This entry records calculated substitution energy, change in volume per atom and distance to the site's neighbours for 12 point defects in crystals that contain sulfur. All values were obtained with r2SCAN as implemented in the unnamed code.

```
crystal     crystal structure                      defect  substitution energy (eV)  change in volume (%)  mean distance to neighbours (Å)
ZrP2S6                 P4_2/m   C-doped, cell of 36 atoms                     2.820                 −3.17                             1.83
MgS                    P6_3mc  In-doped, cell of 32 atoms                     3.138                  1.94                             2.65
Zn2Cd2HgS5                R3m  Ag-doped, cell of 40 atoms                     2.373                  0.60                             2.53
SiS2                    I-42d  Ge-doped, cell of 48 atoms                     1.022                  0.51                             2.23
HgS               zinc blende  Pt-doped, cell of 32 atoms                     1.457                 −1.37                             2.36
In2Ag2Se3S                 C2  Sb-doped, cell of 32 atoms                     1.850                  1.81                             2.74
TiS2                    Fd-3m  Hf-doped, cell of 48 atoms                    −0.797                  1.02                             2.52
CuSbS2                   Pnma  Ti-doped, cell of 32 atoms                    −0.555                  0.20                             2.42
ZnCd3Te2S2               Cmm2  Ga-doped, cell of 32 atoms                     1.194                  1.11                             2.54
Mg7ZnS8                  Cmmm  Bi-doped, cell of 48 atoms                     4.893                  2.66                             2.72
Mg2InAgS4               I-42m  Bi-doped, cell of 40 atoms                     4.681                  2.34                             2.77
CaSO4                    Cmcm   Y-doped, cell of 48 atoms                     2.437                  0.62                             2.49
```

Of the crystals in the table, Bi-doped Mg2InAgS4 has the largest distance to the site's neighbours (2.77 Å) and C-doped ZrP2S6 the smallest (1.83 Å). In most cases, a crystal with a larger distance to the site's neighbours also has a larger change in volume per atom. The tendency does not hold for Ag-doped Zn2Cd2HgS5 and Hf-doped TiS2. Although the distance to the site's neighbours of Ag-doped Zn2Cd2HgS5 is larger (2.53 Å, compared with 2.52 Å), its change in volume per atom of 0.60 % is smaller than the 1.02 % of Hf-doped TiS2. The mean distance to the site's neighbours is 2.71 Å among the 3 crystals that contain magnesium and 2.41 Å among those that do not. All defects are taken as neutral. Their energies are given for exchange of atoms with the pure elements.